## Computed volume per atom, Poisson's ratio and transverse speed of sound in crystals that contain nickel

For this exercise I calculated the volume per atom, Poisson's ratio and transverse speed of sound of 8 crystals that contain nickel with MACE-MPA-0, running MACE, and collected the results in the table below.

| crystal | volume per atom (Å³) | Poisson's ratio | transverse speed of sound (km/s) |
|---|---|---|---|
| NiW3 (Cu3Au type) | 14.6 | 0.3803 | 2.1 |
| NiPdGe (Amm2) | 13.9 | 0.3722 | 2.1 |
| Ni2Pd2Si3Ge (Pm) | 13.8 | 0.3125 | 2.9 |
| Ni2CuSn (Ama2) | 13.4 | 0.3343 | 2.4 |
| Al3NiCuRu (Amm2) | 13.3 | 0.3166 | 3.1 |
| Al3CoNiPt (C2/m) | 12.8 | 0.3713 | 2.5 |
| FeNi5PdRe (P4/mmm) | 12.2 | 0.3067 | 2.9 |
| Fe7Ni2 (P-31m) | 11.7 | 0.3937 | 1.9 |

Of all entries, Al3NiCuRu has the highest transverse speed of sound, at 3.1 km/s, and Fe7Ni2 the lowest, at 1.9 km/s. A higher transverse speed of sound tends to come with a lower Poisson's ratio here, although the pattern is not strict. Compare Al3NiCuRu with FeNi5PdRe: with transverse speed of sound values of 3.1 km/s and 2.9 km/s, the transverse speed of sound of Al3NiCuRu is higher. Its Poisson's ratio, however, is higher, at 0.3166 against 0.3067.